Calculated density of states near the Fermi level and work function for films that contain tin

For 7 films that contain tin, the table gives the density of states near the Fermi level and work function as calculated in CP2K at the LDA level. The crystal structures were relaxed with r2SCAN before these calculations.

| crystal | crystal structure | film | DOS within 0.2 eV of the Fermi level (states/eV per atom) | work function (eV) |
|---|---|---|---|---|
| Cu2SnTe3(100) | Imm2 | 6.5 Å | 0.432 | 5.0 |
| Cu3Sn(0001) | P6_3/mmc | 6.4 Å | 0.400 | 4.9 |
| Ni3Ag2Sn2(010) | Cm | 8.0 Å | 0.660 | 4.8 |
| NiAg2Sn(100) | P4/nmm | 8.4 Å | 0.452 | 4.7 |
| SiSn2Pb(010) | P2_1/m | 6.7 Å | 0.393 | 4.7 |
| Si3Ge3Sn2C2(11-20) | R3m | 7.5 Å | 0.273 | 4.5 |
| CuAgSn(001) | I4/mmm | 6.3 Å | 0.222 | 4.5 |

There is a tendency for the density of states near the Fermi level to be higher when the work function is larger. The tendency does not hold for Cu2SnTe3(100) and Ni3Ag2Sn2(010). Although Cu2SnTe3(100) has a larger work function (5.0 eV against 4.8 eV), its density of states near the Fermi level of 0.432 states/eV per atom is lower than the 0.660 states/eV per atom of Ni3Ag2Sn2(010).